For 10 point defects in crystals that contain barium, the substitution energy and change in volume per atom given below were computed with the unnamed code at the r2SCAN level.

```
crystal    crystal structure                      defect  substitution energy (eV)  change in volume (%)
Ba3P                P6_3/mcm   K-doped, cell of 24 atoms                       0.6                  0.32
Ba2LaTaO6                R-3   S-doped, cell of 30 atoms                       2.7                  3.38
BaRuO3              P6_3/mmc  Se-doped, cell of 30 atoms                       4.3                  5.25
Ba2TiSnO6              Fm-3m  Nb-doped, cell of 40 atoms                       2.1                  1.62
Ba3SnO                 Pm-3m  Si-doped, cell of 35 atoms                       1.3                 -0.76
BaNiO2                  Cmcm  Ga-doped, cell of 32 atoms                       0.0                  0.73
BaTiO3                  P4mm  Sr-doped, cell of 40 atoms                      -0.2                 -1.05
Ba2SiTe4              P2_1/m  La-doped, cell of 28 atoms                       1.2                 -1.94
BaBiO3                   R-3  Pb-doped, cell of 30 atoms                       0.5                 -0.74
Ba2SnO4               I4/mmm  Pb-doped, cell of 35 atoms                       2.8                  1.58
```

Of all entries, Se-doped BaRuO3 shows the largest change in volume per atom, 5.25 %, whereas the change in volume per atom of La-doped Ba2SiTe4, -1.94 %, is the smallest. In general, the change in volume per atom is larger where the substitution energy is higher, although the relation is not strict. A counterexample is given by Si-doped Ba3SnO and Ga-doped BaNiO2. With a substitution energy of 1.3 eV, Si-doped Ba3SnO exceeds Ga-doped BaNiO2 (0.0 eV) in this respect, but its change in volume per atom, -0.76 %, is smaller than the 0.73 % found for Ga-doped BaNiO2.

The energies listed correspond to neutral defects, with the pure elements serving as the reservoir for exchanged atoms.